Calculated band gap and effective electron mass for crystals that contain titanium

We calculated band gap and effective electron mass for 8 crystals that contain titanium with rev-vdW-DF2, using CP2K. The table gives the results. The crystal structures were relaxed beforehand with r2SCAN. The mean atomic mass column follows directly from each formula and was not calculated.

```
crystal            structure  mean atomic mass (u)  band gap (eV)  electron mass (mₑ)
Zr2HfTiO8              I-42m                  44.7            3.4                 2.9
Zr2HfTiO8               C222                  44.7            2.9                 0.8
Sr2ZrTiO6               I4/m                  41.0            2.6                 0.7
Ba3ZrTi2O9              Pmm2                  49.5            2.1                 0.7
Ba2ZrTiO6              Fm-3m                  51.0            2.3                 0.6
BaTiO3      cubic perovskite                  46.6            1.7                 0.6
CaTiO3      cubic perovskite                  27.2            1.9                 0.5
BaTiAg2S4               I222                  66.1            0.3                 0.5
```

The band gap and the effective electron mass largely follow each other: a larger band gap usually comes with a larger effective electron mass. An exception: the band gap of Ba2ZrTiO6 is larger than that of Ba3ZrTi2O9 (2.3 eV against 2.1 eV), whereas its effective electron mass is smaller (0.6 mₑ against 0.7 mₑ).